In this example, 10 crystals that contain phosphorus are compared. Their minimum direct gaps were calculated with G0W0@LDA, using ABINIT. For the relaxation of the crystal structures, which was done before these calculations, PBE had been used. Unlike the other values, the mean atomic mass is not a calculated result. It is taken from the formula.

| crystal | mean atomic mass (u) | minimum direct gap (eV) |
|---|---|---|
| Al2AsP (P3m1) | 39.96 | 2.324 |
| OsP2 (Pnnm) | 84.06 | 0.706 |
| BP (zinc blende) | 20.89 | 4.259 |
| LiMgP (P4/nmm) | 20.74 | 2.643 |
| AlP (zinc blende) | 28.98 | 3.808 |
| GaP (wurtzite) | 50.35 | 1.962 |
| GaP (zinc blende) | 50.35 | 2.335 |
| BP (wurtzite) | 20.89 | 3.623 |
| BPO4 (I-4) | 17.63 | 10.525 |
| YPS4 (I-4) | 41.35 | 3.327 |

The smallest minimum direct gap in this set, 0.706 eV, belongs to OsP2, and the largest minimum direct gap, 10.525 eV, belongs to BPO4. It can be seen that mean atomic mass and minimum direct gap mostly run in opposite directions: the crystals with a higher mean atomic mass usually have a smaller minimum direct gap. The trend does not hold everywhere. Compared with LiMgP, AlP has a higher mean atomic mass (28.98 u against 20.74 u), but its minimum direct gap is larger (3.808 eV against 2.643 eV). When the mean minimum direct gap is taken separately, 6.136 eV is obtained for the 3 crystals that contain boron and 2.444 eV for the others. The series BP (zinc blende) 4.259 eV, AlP 3.808 eV, GaP (zinc blende) 2.335 eV shows what happens when one element is moved down its group of the periodic table: the minimum direct gap decreases at every step.